**Band gaps of crystals that contain caesium**

For 15 crystals that contain caesium, the table gives the band gaps as obtained from LDA calculations carried out with GPAW 26.7.0. These calculations start from structures relaxed with r2SCAN, not with the method used for the properties themselves. No calculation enters the mean atomic mass. It follows from the formula of each crystal.

| crystal | structure | band gap (eV) | mean atomic mass (u) |
|---|---|---|---|
| Cs2TeBrF6 | Fm-3m | 0.0 | 59 |
| Cs2SBrF6 | Fm-3m | 0.0 | 49 |
| Cs2SeBrF6 | Fm-3m | 0.0 | 54 |
| Cs2Te3 | Cmc2_1 | 0.5 | 130 |
| Cs2AgSbCl6 | Fm-3m | 1.1 | 71 |
| Cs4CdPb3Br12 | Im-3m | 1.4 | 111 |
| Cs2SnBr4Cl2 | I4/mmm | 1.4 | 86 |
| CsLaSi2O6 | P4/mmm | 1.4 | 42 |
| Cs2TaNbO6 | Fm-3m | 1.5 | 64 |
| Cs2PtCl3F3 | Fmm2 | 1.9 | 69 |
| Cs4CaPb3Br12 | Im-3m | 2.3 | 108 |
| CsTlICl | P4mm | 2.5 | 125 |
| Cs3InBr6 | Fm-3m | 2.6 | 99 |
| Cs4ZnHgCl8 | Pm | 3.0 | 77 |
| CsClO4 | F-43m | 5.4 | 39 |

The mean band gap is 0.5 eV for the 4 crystals that contain fluorine and 2.1 eV for all other crystals in the table. The band gap does not follow the mean atomic mass in any recognisable way here.